## Point defects in crystals that contain oxygen: maximum gap near the Fermi level and maximum atomic spin moment

Listed below are 19 point defects in crystals that contain oxygen with their maximum gap near the Fermi level and maximum atomic spin moment. These are calculated values, obtained with HSE06@PBE in GPAW. For the structures themselves, I relied on an earlier relaxation with r2SCAN.

| crystal | crystal structure | defect | max. gap near the Fermi level (eV) | max. spin moment of an atom (μB) |
|---|---|---|---|---|
| K2WO4 | C2/m | Ta-doped, cell of 28 atoms | 4.6 | 0.30 |
| ZrHfGe2O8 | I-4 | F interstitial, cell of 25 atoms | 4.5 | 0.19 |
| Zr3SiO8 | P-43m | Zr vacancy, cell of 47 atoms | 3.5 | 0.41 |
| GeO2 | Pbcn | N-doped, cell of 24 atoms | 3.3 | 0.30 |
| Lu2TaNbO8 | P2 | Lu vacancy (site 2 of 2), cell of 23 atoms | 3.3 | 0.31 |
| HfO2 | P4_2/nmc | Hf vacancy, cell of 23 atoms | 3.2 | 0.43 |
| Rb3NbO8 | I-42m | Rb interstitial, cell of 25 atoms | 3.2 | 0.33 |
| La2Si2O7 | P2_1/m | 25% Bi | 2.9 | 0.18 |
| Al4GeO8 | C2/m | Al interstitial, cell of 27 atoms | 2.8 | 0.16 |
| Ba3SrMo4O16 | P1 | Mo vacancy (site 3 of 4), cell of 23 atoms | 2.7 | 0.50 |
| GeSnO4 | Pc | Al-doped, cell of 24 atoms | 2.6 | 0.26 |
| Na3SbO4 | P2/c | 6.25% N | 2.5 | 0.29 |
| Na4SeSO8 | F222 | Na interstitial, cell of 29 atoms | 2.2 | 0.20 |
| MgSiO3 | C2/c | Au-doped, cell of 40 atoms | 2.1 | 0.54 |
| TaAlO4 | Pbcn | Ta vacancy, cell of 47 atoms | 2.1 | 0.65 |
| Ba2SrWO6 | R-3 | W-on-Ba antisite, cell of 30 atoms | 2.1 | 1.24 |
| HfGeO4 | I4_1/a | P-doped, cell of 24 atoms | 2.0 | 0.24 |
| Mg2ZnO3 | P-3m1 | Ag-doped, cell of 24 atoms | 1.6 | 0.44 |
| BaSrO2 | P-6m2 | P-doped, cell of 36 atoms | 1.5 | 0.23 |

There is no evident connection between the maximum atomic spin moment and the maximum gap near the Fermi level among these crystals.